## Calculated maximum gap near the Fermi level and maximum atomic spin moment for point defects in crystals that contain nitrogen

Each row gives maximum gap near the Fermi level and maximum atomic spin moment for one of 6 point defects in crystals that contain nitrogen. The numbers were calculated with SCAN+rVV10, using VASP 6.6.1. All calculations start from structures relaxed with r2SCAN.

| crystal | crystal structure | defect | max. gap near the Fermi level (eV) | max. spin moment of an atom (μB) |
|---|---|---|---|---|
| ZnGeN2 | Pna2_1 | V-doped, cell of 32 atoms | 1.615 | 1.0 |
| SiGe3Sn2N8 | R3m | Sn vacancy (4-fold site), cell of 27 atoms | 0.477 | 0.6 |
| AgBC4N4 | P-43m | Se-doped, cell of 40 atoms | 2.416 | 0.5 |
| SrN6 | Fddd | O-doped, cell of 42 atoms | 1.923 | 0.3 |
| GaN | wurtzite | Te-doped, cell of 36 atoms | 0.966 | 0.2 |
| Ag3SeNO3 | R3c | Br-doped, cell of 32 atoms | 0.684 | 0.2 |

Of all entries, Se-doped AgBC4N4 has the largest maximum gap near the Fermi level, 2.416 eV. The Sn vacancy in SiGe3Sn2N8 has the smallest one, 0.477 eV. Sorting by maximum gap near the Fermi level does not bring any clear order into the maximum atomic spin moment.